## Calculated electron affinity, ionisation energy and minimum direct gap of films with (100) faces

Here we collect calculated values of the electron affinity, ionisation energy and minimum direct gap for 11 films with (100) faces. Every value comes from HSE06@PBE calculations run in GPAW. The crystal structures had been relaxed beforehand with a different method, PBEsol.

| crystal | crystal structure | film | electron affinity (eV) | ionisation energy (eV) | minimum direct gap (eV) |
|---|---|---|---|---|---|
| Si2Ge3Sn(100) | I-4m2 | 6.1 Å, H-capped | 3.11 | 4.812 | 1.699 |
| GaInTe5(100) | I-4 | 15.9 Å | 4.23 | 5.774 | 1.654 |
| Zn2HgSe3(100) | Imm2 | 8.2 Å | 3.97 | 6.183 | 2.216 |
| MgZnO2(100) | Pmn2_1 | 9.8 Å | 3.34 | 7.226 | 3.910 |
| LiSiNO(100) | Pca2_1 | 13.0 Å | 1.89 | 7.026 | 5.216 |
| Al3Ga2Sb5(100) | C2 | 19.4 Å | 3.91 | 4.831 | 0.976 |
| Ga5Sb4As(100) | I-4 | 19.0 Å | 3.90 | 5.019 | 1.286 |
| ZnCdHgTe3(100) | Imm2 | 6.7 Å | 3.58 | 5.455 | 1.874 |
| AlGa2P2N(100) | Imm2 | 7.2 Å | 4.29 | 5.582 | 1.292 |
| Cd2HgSe2S(100) | Imm2 | 4.3 Å | 3.79 | 6.174 | 2.386 |
| LiGaS2(100) | Pmn2_1 | 9.5 Å | 3.34 | 6.848 | 3.651 |

The electron affinity and the minimum direct gap tend to move in opposite directions: a larger electron affinity mostly goes with a smaller minimum direct gap. Compare Cd2HgSe2S(100) with Si2Ge3Sn(100). The electron affinity is 3.79 eV for Cd2HgSe2S(100) and 3.11 eV for Si2Ge3Sn(100), so Cd2HgSe2S(100) has the larger electron affinity, but its minimum direct gap is larger: 2.386 eV against 1.699 eV. The largest electron affinity in the table belongs to AlGa2P2N(100), at 4.29 eV, and the smallest to LiSiNO(100), at 1.89 eV.